**Films with (11-20) faces: ionisation energy and band gap**

We calculate the ionisation energy and band gap of 10 films with (11-20) faces with PW91, using VASP 6.6.1, and collect the results in the table below. We use crystal structures that were previously relaxed with PBE.

| crystal | crystal structure | film | ionisation energy (eV) | band gap (eV) |
|---|---|---|---|---|
| LiAlO2(11-20) | R-3m | 12.7 Å | 5.9 | 3.575 |
| Li2TaSbO6(11-20) | R-3 | 10.4 Å | 7.2 | 2.264 |
| Hg2PBr(11-20) | R3m | 4.3 Å | 5.9 | 2.030 |
| ZnCdTe2(11-20) | P3m1 | 9.0 Å | 5.5 | 1.700 |
| ZnCdO2(11-20) | R3m | 6.9 Å | 5.8 | 0.918 |
| GaInSbAs(11-20) | R3m | 8.8 Å | 4.8 | 0.775 |
| TiSiC2(11-20) | P3m1 | 8.0 Å | 4.2 | 0.694 |
| Si5C(11-20) | P3m1 | 3.6 Å | 5.1 | 0.631 |
| SiC2(11-20) | P3m1 | 5.9 Å | 5.1 | 0.392 |
| CaCd2As2(11-20) | P-3m1 | 6.7 Å | 4.4 | 0.204 |

The data show a broad trend in which the ionisation energy is higher where the band gap is larger. Compared with SiC2(11-20), TiSiC2(11-20) has a larger band gap (0.694 eV against 0.392 eV) but a lower ionisation energy (4.2 eV against 5.1 eV), contrary to the trend.